Films with (10-10) faces, with calculated band gap and ionisation energy

Calculations with r2SCAN+D4 in VASP 6.6.1 gave the band gap and ionisation energy of 7 films with (10-10) faces, which are collected in the table. Structural relaxation had been carried out earlier with r2SCAN, not with the method of these calculations.

```json
[
  {"crystal": "BP(10-10)", "crystal structure": "wurtzite", "film": "13.8 Å", "band gap (eV)": 0.673, "ionisation energy (eV)": 5.09},
  {"crystal": "HgS(10-10)", "crystal structure": "wurtzite", "film": "3.6 Å", "band gap (eV)": 1.164, "ionisation energy (eV)": 5.58},
  {"crystal": "CdSe(10-10)", "crystal structure": "wurtzite", "film": "14.9 Å", "band gap (eV)": 1.440, "ionisation energy (eV)": 5.96},
  {"crystal": "CdTe(10-10)", "crystal structure": "wurtzite", "film": "15.9 Å", "band gap (eV)": 1.553, "ionisation energy (eV)": 5.54},
  {"crystal": "SiC(10-10)", "crystal structure": "wurtzite", "film": "10.7 Å, H-capped", "band gap (eV)": 3.132, "ionisation energy (eV)": 5.12},
  {"crystal": "Al5GaN6(10-10)", "crystal structure": "P31m", "film": "14.1 Å", "band gap (eV)": 3.494, "ionisation energy (eV)": 6.02},
  {"crystal": "CsCdBr3(10-10)", "crystal structure": "P6_3/mmc", "film": "19.8 Å", "band gap (eV)": 3.658, "ionisation energy (eV)": 6.08}
]
```

The highest ionisation energy in the table is that of CsCdBr3(10-10), at 6.08 eV, and the lowest is that of BP(10-10), at 5.09 eV. The data show that a larger band gap is usually found alongside a higher ionisation energy. Against the tendency, HgS(10-10) shows a higher ionisation energy than SiC(10-10) (5.58 eV against 5.12 eV) together with a smaller band gap (1.164 eV against 3.132 eV). A nearly equal ionisation energy (5.09 eV for BP(10-10), 5.12 eV for SiC(10-10)) does not bring an equal band gap here: the values are 0.673 eV and 3.132 eV. Of the crystals listed, 3 contain cadmium. Their mean ionisation energy is 5.86 eV, while that of the others is 5.45 eV.